## Films that contain selenium: band gap, ionisation energy and electron affinity

Calculations with HSE06+D3(BJ) in VASP 6.6.1 give the band gap, ionisation energy and electron affinity shown here. The set holds 14 films that contain selenium. Each crystal structure was first relaxed with PBEsol, then used in these calculations.

| crystal | crystal structure | film | band gap (eV) | ionisation energy (eV) | electron affinity (eV) |
|---|---|---|---|---|---|
| LiAsSe2(110) | C2/m | 16.3 Å | 0.472 | 5.3 | 4.85 |
| GaInSeS(100) | Pmn2_1 | 5.8 Å | 1.274 | 5.9 | 4.62 |
| Sn3Se2O4(001) | – | 8 Å, Se at the surface | 1.382 | 6.5 | 5.10 |
| CdHgTeSe(11-20) | R3m | 8.9 Å | 1.565 | 5.7 | 4.18 |
| Ag8SeO3(111) | – | 11 Å, Se at the surface | 1.754 | 5.9 | 4.10 |
| GaCuSe2(110) | I-42d | 7.9 Å | 2.185 | 5.8 | 3.65 |
| Bi2SeO2(101) | I4/mmm | 7.4 Å | 2.524 | 5.2 | 2.72 |
| Cd2HgSeS2(11-20) | P3m1 | 4.2 Å | 2.635 | 6.3 | 3.63 |
| BaSe(001) | rock salt | 16.4 Å | 2.661 | 4.8 | 2.14 |
| ZnCd4Se2S3(100) | Imm2 | 8.2 Å | 2.683 | 6.5 | 3.85 |
| ZnSe(10-10) | wurtzite | 10.3 Å | 2.846 | 6.2 | 3.40 |
| Zn5Se2S3(110) | – | 10 Å, Se at the surface | 3.251 | 6.3 | 3.06 |
| Mg4TeSe3(010) | Cm | 8.6 Å | 3.551 | 6.7 | 3.15 |
| MgZn3SeS3(010) | Cm | 9.7 Å | 3.731 | 6.8 | 3.04 |

Look at band gap and electron affinity side by side. A larger band gap usually comes with a smaller electron affinity. Take ZnSe(10-10) and Bi2SeO2(101). ZnSe(10-10) has the larger band gap, 2.846 eV against 2.524 eV. But its electron affinity is larger, 3.40 eV against 2.72 eV. Of all the crystals here, MgZn3SeS3(010) has the largest band gap. Its value is 3.731 eV. The smallest band gap is that of LiAsSe2(110), 0.472 eV. A similar band gap does not mean a similar electron affinity. Cd2HgSeS2(11-20) and BaSe(001) show this: 2.635 eV and 2.661 eV, but 3.63 eV and 2.14 eV. The 4 crystals that contain zinc have a mean band gap of 3.128 eV. The others average 2.000 eV.